# Table: band gap, electron affinity and ionisation energy for films with (001) faces

Here are the calculated band gap, electron affinity and ionisation energy for 9 films with (001) faces, obtained with HSE06@PBE in GPAW 26.7.0. Structure relaxation was done earlier, with PBE.

| crystal | crystal structure | film | band gap (eV) | electron affinity (eV) | ionisation energy (eV) |
|---|---|---|---|---|---|
| YN(001) | rock salt | 12.3 Å | 1.346 | 2.603 | 3.95 |
| ZrHfO4(001) | P2_1 | 5.3 Å | 3.735 | 1.359 | 5.09 |
| ZnS2(001) | Pa-3 | 9.0 Å | 2.391 | 3.405 | 5.80 |
| GaBiO3(001) | C2/m | 6.9 Å | 3.718 | 2.828 | 6.55 |
| AlGaS3(001) | C2/m | 13.8 Å | 2.359 | 4.825 | 7.18 |
| MgC2(001) | I4/mmm | 11.3 Å | 3.658 | 3.990 | 7.65 |
| KF(001) | rock salt | 16.3 Å | 7.114 | 0.675 | 7.79 |
| CsAlBr4(001) | Pnma | 10.3 Å | 5.508 | 2.338 | 7.85 |
| HfGeO4(001) | I4_1/a | 8.0 Å | 5.269 | 3.553 | 8.82 |

KF(001) has the largest band gap in the table (7.114 eV). The smallest band gap belongs to YN(001) (1.346 eV). Crystals with a higher ionisation energy mostly have a larger band gap as well, though not without exceptions. Not every pair follows the tendency. AlGaS3(001) has a higher ionisation energy than ZrHfO4(001) (7.18 eV against 5.09 eV), yet its band gap of 2.359 eV is smaller than the 3.735 eV of ZrHfO4(001). MgC2(001) and KF(001) have nearly the same ionisation energy (7.65 eV and 7.79 eV) but clearly different band gaps (3.658 eV and 7.114 eV).